# Notes on ionisation energy, minimum direct gap and electron affinity of films that contain sulfur

Below are the ionisation energy, minimum direct gap and electron affinity for 8 films that contain sulfur. All values are my own calculations, done with vdW-DF-C09 in SIESTA. The geometries come from an earlier relaxation with PBEsol.

```
crystal,crystal structure,film,ionisation energy (eV),minimum direct gap (eV),electron affinity (eV)
CdPbSeS(11-20),R3m,6.1 Å,5.24,2.1,3.155
Mg2Si2SO5(100),–,"12 Å, S at the surface",5.91,2.5,3.382
RbInS2(110),I-42d,10.4 Å,4.97,2.1,2.841
KCSN(010),Pbcm,16.4 Å,5.76,4.2,1.674
MgZn4Se4S(11-20),R3m,8.0 Å,6.01,2.4,3.587
Cd5Te2SeS2(11-20),R3m,4.3 Å,5.62,2.3,3.360
Pb5Te2Se2S(11-20),R3m,4.4 Å,4.81,1.5,3.371
CuAgS(100),Cmcm,5.9 Å,5.49,1.7,3.743
```

On the whole, the ionisation energy is higher where the minimum direct gap is larger. One pair that does not fit is KCSN(010) (minimum direct gap 4.2 eV, ionisation energy 5.76 eV) and MgZn4Se4S(11-20) (minimum direct gap 2.4 eV, ionisation energy 6.01 eV). The minimum direct gap of KCSN(010) is larger, and still its ionisation energy is lower. Of all entries, MgZn4Se4S(11-20) comes out with the highest ionisation energy (6.01 eV). The lowest ionisation energy is that of Pb5Te2Se2S(11-20), at 4.81 eV.